This section collects formation energy, effective hole mass, lattice parameter b and lattice parameter a for 9 crystals of space group Pm. The values are results of optB88-vdW calculations carried out with CP2K 2026.2.

```
crystal       formation energy (eV/atom)  hole mass (mₑ)   b (Å)   a (Å)
HfPtSe2S2                        −1.0067             0.8  3.6835  5.9734
Pb4TeSeS2                        −0.6300             0.3  4.4241  4.5018
Pb4TeSe2S                        −0.5815             0.2  4.4435  4.5049
W2Mo2TeSe7                       −0.5276             1.0  3.3867  5.8505
PtSn3Se3S5                       −0.4347             0.5  3.7733  6.5368
Ge3SnSe2S2                       −0.4292             0.6  3.9116  4.5000
W2Mo2Te5S3                       −0.4064             1.9  3.4489  5.9209
GeSn3Se3S5                       −0.3522             0.7  3.7668  6.5050
Ge2Sn2TeSe2S                     −0.3440             0.3  4.1029  4.8436
```

The lattice parameter b and the effective hole mass tend to move in opposite directions: a larger lattice parameter b usually comes with a smaller effective hole mass. Not every pair follows the rule. For Ge3SnSe2S2 the lattice parameter b is 3.9116 Å and for PtSn3Se3S5 it is 3.7733 Å, yet the effective hole mass of Ge3SnSe2S2 (0.6 mₑ) is larger than that of PtSn3Se3S5 (0.5 mₑ). The effective hole mass ranges from 0.2 mₑ for Pb4TeSe2S to 1.9 mₑ for W2Mo2Te5S3.